# Calculated Young's modulus, elastic constant C13, mean nearest-neighbour distance and Debye temperature of crystals of space group P-3m1

Below are Young's modulus, elastic constant C13, mean nearest-neighbour distance and Debye temperature for 10 crystals of space group P-3m1. These are calculated values, obtained with PET-OMat-S in UPET.

```
crystal   Young's modulus (GPa)  C13 (GPa)  mean nearest-neighbour distance (Å)  elastic Debye temperature (K)
VMo3N4                   532.60     202.70                                2.143                            780
Sc2InN3                  273.41      88.37                                2.274                            634
TiAlWC                   266.02     102.65                                2.286                            502
MnMoP2                   260.71     157.53                                2.356                            557
Mn2NiO3                  193.66      98.44                                2.195                            552
CeAg2As2                  83.34      51.10                                2.739                            243
CdNiSn2                   74.11      44.77                                2.686                            228
MnCrBi2                   71.17      40.65                                2.868                            200
SrAg2S2                   58.91      37.44                                2.734                            240
SrAg2Se2                  38.86      33.16                                2.839                            175
```

Crystals with a larger mean nearest-neighbour distance mostly have a lower Debye temperature. CeAg2As2 and CdNiSn2 go against this tendency. CeAg2As2 has the larger mean nearest-neighbour distance of the two (2.739 Å against 2.686 Å). Yet its Debye temperature is higher: 243 K against 228 K. The largest mean nearest-neighbour distance is found for MnCrBi2, with 2.868 Å. The smallest is found for VMo3N4, with 2.143 Å.